Elastic constant C11 and volume per atom for a set of crystals of space group P3m1

The table below lists the elastic constant C11 and volume per atom of 14 crystals of space group P3m1, calculated with PET-MAD-S 1.6 in UPET 0.3.1.

| crystal | C11 (GPa) | volume per atom (Å³) |
|---|---|---|
| ZnPbTeSe | 50.94 | 33.762 |
| Mg3Zn3SeS5 | 100.16 | 21.642 |
| Si4GePb | 117.24 | 23.707 |
| GeSn2Te2Se | 66.92 | 29.868 |
| TaRuN2 | 330.09 | 12.469 |
| MgZn5Hg2Te8 | 68.57 | 30.832 |
| Ca2SbCl | 46.41 | 34.130 |
| Mg2Cd4Se3S3 | 77.31 | 26.201 |
| ScAuSe2 | 79.65 | 26.099 |
| Zn3Hg3Te4Se2 | 67.72 | 29.880 |
| LuMgCuAs2 | 149.69 | 19.847 |
| K2Sn2SbP | 52.93 | 32.965 |
| AuPdSnBi | 88.05 | 22.992 |
| TiTaNbC3 | 441.86 | 10.857 |

In most cases, the crystal with the higher elastic constant C11 has the smaller volume per atom. Against the tendency, the volume per atom of MgZn5Hg2Te8 is larger than that of GeSn2Te2Se (30.832 Å³ against 29.868 Å³), even though MgZn5Hg2Te8 has the higher elastic constant C11 (68.57 GPa against 66.92 GPa).